## Screening of crystals of space group Imm2: formation energy and minimum optical phonon frequency

For each of 10 crystals of space group Imm2, the formation energy and minimum optical phonon frequency given in the table were obtained from PBE calculations carried out with VASP 6.6.1.

```
crystal     formation energy (eV/atom)  min. optical phonon at Γ (cm⁻¹)
TaNbTeC                         0.0026                               61
GaIn2N3                        -0.0575                              105
AlGa3InSb5                     -0.1369                               35
GaIn2Sb2As                     -0.1510                               39
SrZn2Si2                       -0.2331                               55
In5As3P2                       -0.2338                               49
Ga4InAs5                       -0.3164                               50
CaZn2TeS2                      -0.9244                               36
LuYGaN3                        -1.0961                             -193
LaScAl2O6                      -3.2177                             -114
```

GaIn2N3 shows the highest minimum optical phonon frequency in the set, 105 cm⁻¹, while the lowest minimum optical phonon frequency, -193 cm⁻¹, is found for LuYGaN3. Crystals with a higher minimum optical phonon frequency tend to have a higher formation energy as well, although the trend is not without exceptions. One departure from the trend concerns Ga4InAs5 and AlGa3InSb5. With 50 cm⁻¹ against 35 cm⁻¹, Ga4InAs5 has the higher minimum optical phonon frequency, but its formation energy (-0.3164 eV/atom) is lower than that of AlGa3InSb5 (-0.1369 eV/atom). The mean minimum optical phonon frequency is 56 cm⁻¹ for the 5 entries that contain indium and -31 cm⁻¹ for all other entries. Where a phonon frequency in the table is listed as negative, it stands for an imaginary frequency, and the structure is accordingly not stable in this form. Calculations of this kind do not establish whether all of these crystals can be made, and some of them exist only on paper.